### Computed ionisation energy, electron affinity and band gap of single layers

This table collects calculated ionisation energy, electron affinity and band gap for 13 single layers. The method throughout is HSE06@PBE, and the program is GPAW 26.7.0. All structures were first relaxed with r2SCAN+D3(BJ). Only then were the listed properties calculated, with a different method.

```json
[
  {"crystal": "PbF4", "ionisation energy (eV)": 11.969, "electron affinity (eV)": 7.4, "band gap (eV)": 4.546},
  {"crystal": "Sn4TeSe4S3", "ionisation energy (eV)": 6.402, "electron affinity (eV)": 5.1, "band gap (eV)": 1.343},
  {"crystal": "Zr2Hf3S10", "ionisation energy (eV)": 6.949, "electron affinity (eV)": 4.8, "band gap (eV)": 2.199},
  {"crystal": "Zr2HfSe6", "ionisation energy (eV)": 6.047, "electron affinity (eV)": 4.6, "band gap (eV)": 1.409},
  {"crystal": "ZrHf2Te2S4", "ionisation energy (eV)": 5.978, "electron affinity (eV)": 4.6, "band gap (eV)": 1.374},
  {"crystal": "ZrS3", "ionisation energy (eV)": 6.503, "electron affinity (eV)": 4.3, "band gap (eV)": 2.176},
  {"crystal": "Bi2Te2S", "ionisation energy (eV)": 5.716, "electron affinity (eV)": 4.3, "band gap (eV)": 1.418},
  {"crystal": "ZrPbBr6", "ionisation energy (eV)": 7.531, "electron affinity (eV)": 3.5, "band gap (eV)": 4.028},
  {"crystal": "NbS2Br2", "ionisation energy (eV)": 5.966, "electron affinity (eV)": 3.4, "band gap (eV)": 2.567},
  {"crystal": "Sb2S2O", "ionisation energy (eV)": 5.851, "electron affinity (eV)": 3.1, "band gap (eV)": 2.739},
  {"crystal": "Zn3CdCl8", "ionisation energy (eV)": 8.750, "electron affinity (eV)": 3.0, "band gap (eV)": 5.743},
  {"crystal": "LaIO", "ionisation energy (eV)": 7.200, "electron affinity (eV)": 1.8, "band gap (eV)": 5.385},
  {"crystal": "Ge3Sb2O9", "ionisation energy (eV)": 7.336, "electron affinity (eV)": 1.7, "band gap (eV)": 5.596}
]
```

As a rule, crystals with a larger electron affinity have a smaller band gap, though the tendency is not strict. PbF4 and Bi2Te2S show an exception. The electron affinity is larger for PbF4 (7.4 eV, against 4.3 eV for Bi2Te2S), yet the band gap of PbF4 is larger: 4.546 eV against 1.418 eV. The largest electron affinity in the table belongs to PbF4 (7.4 eV). The smallest electron affinity belongs to Ge3Sb2O9 (1.7 eV).